Using VASP 6.6.1 with PBE, we computed the formation energy, band gap, density and mean nearest-neighbour distance of 10 crystals that contain oxygen, and the table reports the results. It is known that PBE usually gives slightly too large volumes and, as a result, slightly too low densities.

```
crystal             formation energy (eV/atom)  band gap (eV)  density (g/cm³)  mean nearest-neighbour distance (Å)
BaSr2Sn3O9 (P-3m1)                     -2.1822           0.77              6.4                                2.226
Ba3Zr2TiO9 (P-3m1)                     -3.2530           2.50              6.1                                2.222
Ca2NbSbO6 (P4/mmm)                     -2.2507           0.00              4.6                                2.193
TaAgO3 (R3c)                           -2.0017           1.92              9.0                                2.082
CdCo2O3 (Cm)                           -0.7273           0.00              5.8                                2.002
YScMn2O6 (P-3m1)                       -2.6196           0.00              4.7                                1.983
MgVCu2O4 (P-6m2)                       -1.4249           0.00              4.7                                1.939
Hf2TiSiO8 (Cmm2)                       -3.1026           2.10              7.1                                1.907
TaNb3O10 (Pm)                          -2.7023           2.56              4.1                                1.860
ZrHfSi2O8 (P422)                       -3.0286           3.38              6.4                                1.767
```

A larger band gap is mostly accompanied by a lower formation energy in this set, though not in every case. An example that departs from the trend is TaAgO3. Its band gap of 1.92 eV lies above the 0.00 eV of YScMn2O6, yet its formation energy is higher: -2.0017 eV/atom against -2.6196 eV/atom. The tendency likewise fails for TaNb3O10 and Hf2TiSiO8. At 2.56 eV, the band gap of TaNb3O10 is larger than the 2.10 eV of Hf2TiSiO8, while its formation energy, at -2.7023 eV/atom, is higher than that of Hf2TiSiO8 (-3.1026 eV/atom).